# Calculated Fermi velocity and density of states near the Fermi level of elemental crystals

Calculations with PBE+SOC in FLEUR gave the Fermi velocity and density of states near the Fermi level of 10 elemental crystals, which the table reports. The geometries had been relaxed with PBE before the present calculations.

| crystal | mean Fermi velocity (×10⁵ m/s) | DOS within 0.2 eV of the Fermi level (states/eV per atom) |
|---|---|---|
| Pd (fcc) | 2.73 | 2.17 |
| Lu (hcp) | 2.82 | 1.74 |
| Ti (bcc) | 2.95 | 2.31 |
| Nb (bcc) | 5.49 | 1.55 |
| Ta (bcc) | 5.72 | 1.41 |
| Mo (bcc) | 7.71 | 0.62 |
| In (P6_3/mmc) | 11.31 | 0.48 |
| Sn (I4_1/amd) | 12.10 | 0.50 |
| Ag (bcc) | 13.66 | 0.29 |
| In (bcc) | 13.98 | 0.49 |

Crystals with a higher Fermi velocity tend to have a lower density of states near the Fermi level. The tendency does not hold for Ti compared with Pd. Although the Fermi velocity of Ti is higher, at 2.95 ×10⁵ m/s against 2.73 ×10⁵ m/s, its density of states near the Fermi level of 2.31 states/eV per atom is higher than the 2.17 states/eV per atom of Pd. The Fermi velocity ranges from 2.73 ×10⁵ m/s for Pd to 13.98 ×10⁵ m/s for In (bcc).